## Computed values of electronic permittivity, birefringence, formation energy and volume per atom for crystals that contain hydrogen

The table below lists the electronic permittivity, birefringence, formation energy and volume per atom of 6 crystals that contain hydrogen, as calculated with LDA in VASP.

```
crystal    structure  electronic relative permittivity  birefringence, extraordinary less ordinary index  formation energy (eV/atom)  volume per atom (Å³)
KHF2          I4/mcm                              2.03                                           -0.0211                     -2.5275                  12.1
CsHF2         I4/mcm                              2.28                                            0.0050                     -2.5181                  16.5
CsKH2F4         I422                              2.14                                           -0.0092                     -2.4907                  14.8
CsKHI           P4mm                              2.92                                           -0.0381                     -0.9732                  39.2
BaCaLi2H6      Fm-3m                              5.63                                            0.0000                     -0.6503                  10.4
CaMgFeH6       F-43m                              5.57                                            0.0000                     -0.6164                   7.9
```

As a rule, though not without exceptions, the electronic permittivity is higher for those crystals whose formation energy is higher. The trend does not hold for CsKH2F4 and CsHF2: although CsKH2F4 has the higher formation energy of the two (-2.4907 eV/atom against -2.5181 eV/atom), its electronic permittivity of 2.14 is lower than the 2.28 of CsHF2. Calculations of this kind do not show whether all of these crystals can be made, and some of them exist only on paper.